We used VASP with LDA to calculate the band gap and mean nearest-neighbour distance of 18 films with (11-20) faces, and the table summarizes what came out.

\begin{tabular}{lrrrr}
\hline
crystal & crystal structure & film & band gap (eV) & mean nearest-neighbour distance (Å) \\
\hline
InSb(11-20) & wurtzite & 9.1 Å & 0.98 & 2.78 \\
AuPd(11-20) & R-3m & 5.6 Å & 0.00 & 2.70 \\
SbAs(11-20) & R3m & 8.1 Å & 0.00 & 2.67 \\
GaInSb2(11-20) & R3m & 4.4 Å & 0.97 & 2.63 \\
YAgSe2(11-20) & P3m1 & 6.2 Å & 1.18 & 2.58 \\
ZnPd(11-20) & R-3m & 7.1 Å & 0.00 & 2.53 \\
LuCoTeSe(11-20) & P3m1 & 7.5 Å & 0.00 & 2.45 \\
Al6NiRu(11-20) & P-6m2 & 4.2 Å & 0.00 & 2.43 \\
Al3CoAu(11-20) & P3m1 & 6.1 Å & 0.00 & 2.42 \\
CoAg(11-20) & WC type & 6.6 Å & 0.00 & 2.40 \\
AlInAsP(11-20) & R3m & 8.1 Å & 1.21 & 2.40 \\
AlGa4As3P2(11-20) & R3m & 5.9 Å & 0.18 & 2.37 \\
GaP(11-20) & wurtzite & 7.6 Å & 1.61 & 2.30 \\
Co2NiSi6(11-20) & P-3m1 & 5.6 Å & 0.00 & 2.27 \\
NbN(11-20) & WC type & 5.8 Å & 0.00 & 2.09 \\
GaInAsN(11-20) & R3m & 3.6 Å & 1.34 & 2.07 \\
NbW2CN2(11-20) & P-6m2 & 4.3 Å & 0.00 & 2.07 \\
InAlN2(11-20) & P3m1 & 6.6 Å & 1.17 & 1.89 \\
\hline
\end{tabular}

The mean nearest-neighbour distance is largest for InSb(11-20) (2.78 Å) and smallest for InAlN2(11-20) (1.89 Å). Within this table, the mean nearest-neighbour distance and the band gap show no clear relation to each other. A similar mean nearest-neighbour distance, 2.30 Å for GaP(11-20) and 2.27 Å for Co2NiSi6(11-20), does not mean a similar band gap here: the values are 1.61 eV and 0.00 eV.